For 7 crystals of space group R-3, the band gap, formation energy and lattice parameter a were computed with PBE+D3(BJ) using CP2K 2026.2, and the results are collected in the following table. No calculation is involved in the mean atomic mass, which is determined by the formula.

\begin{tabular}{lrrrr}
\hline
crystal & band gap (eV) & formation energy (eV/atom) & a (Å) & mean atomic mass (u) \\
\hline
GaInSe3 & 0.00 & -0.4473 & 6.74 & 84.3 \\
GaInS3 & 0.38 & -0.6812 & 6.38 & 56.1 \\
CdSnO3 & 0.84 & -1.3499 & 5.56 & 55.8 \\
ZnSnO3 & 1.18 & -1.4702 & 5.38 & 46.4 \\
GaInO3 & 1.43 & -1.7091 & 5.30 & 46.5 \\
ZnSiO3 & 3.72 & -2.1820 & 4.79 & 28.3 \\
AlGaO3 & 3.83 & -2.4579 & 4.91 & 28.9 \\
\hline
\end{tabular}

The lattice parameters a range from 4.79 Å for ZnSiO3 to 6.74 Å for GaInSe3. The mean atomic masses roughly follow the lattice parameters a, with the higher mean atomic masses found mostly among the crystals of larger lattice parameter a.

This does not hold for ZnSnO3 compared with GaInO3. With a larger lattice parameter a, 5.38 Å versus 5.30 Å, ZnSnO3 nonetheless has a lower mean atomic mass, 46.4 u versus 46.5 u. In GaInO3 5.30 Å, GaInS3 6.38 Å, GaInSe3 6.74 Å, where one element is exchanged for successive members of the same group, the lattice parameter a grows from each compound to the next.